Using the unnamed code with PBEsol, work function, surface energy, mean nearest-neighbour distance and density of states near the Fermi level were calculated for 10 films that contain nickel. The table gives the results.

```
crystal            crystal structure    film  work function (eV)  surface energy (J/m²)  mean nearest-neighbour distance (Å)  DOS within 0.2 eV of the Fermi level (states/eV per atom)
Al6NiCuPt2(11-20)               P3m1   8.3 Å                4.80                  1.576                               2.4568                                                       0.35
Ni3Sn(10-10)                P6_3/mmc   9.1 Å                4.51                  1.584                               2.4762                                                       1.06
NiPdGe2(010)                  P2_1/m   3.5 Å                4.90                  1.290                               2.3982                                                       0.61
Al4CoNiRu2(100)               I4/mmm   4.2 Å                4.84                  2.445                               2.4469                                                       1.24
Fe3Ni2Pt(100)                   Pmma   3.6 Å                4.84                  2.602                               2.4022                                                       1.01
NiSi2(311)                  fluorite  19.5 Å                4.93                  1.522                               2.2997                                                       0.27
ZnBe6Ni(11-20)                  R-3m   7.3 Å                5.02                  1.853                               2.1888                                                       0.27
Ni2PtRu3(100)                   Pmma   5.6 Å                5.03                  2.795                               2.5103                                                       1.60
NiCuAgSn(010)                 P2_1/m   4.3 Å                4.42                  1.071                               2.5479                                                       0.63
Al5Co2NiIr2(110)                P2/m  10.6 Å                4.48                  2.787                               2.4325                                                       0.56
```

A higher density of states near the Fermi level tends to come with a larger mean nearest-neighbour distance in this set. Not every pair fits. Al4CoNiRu2(100) has 1.24 states/eV per atom for the density of states near the Fermi level and NiCuAgSn(010) has 0.63 states/eV per atom, but the mean nearest-neighbour distance of Al4CoNiRu2(100) (2.4469 Å) is smaller than that of NiCuAgSn(010) (2.5479 Å).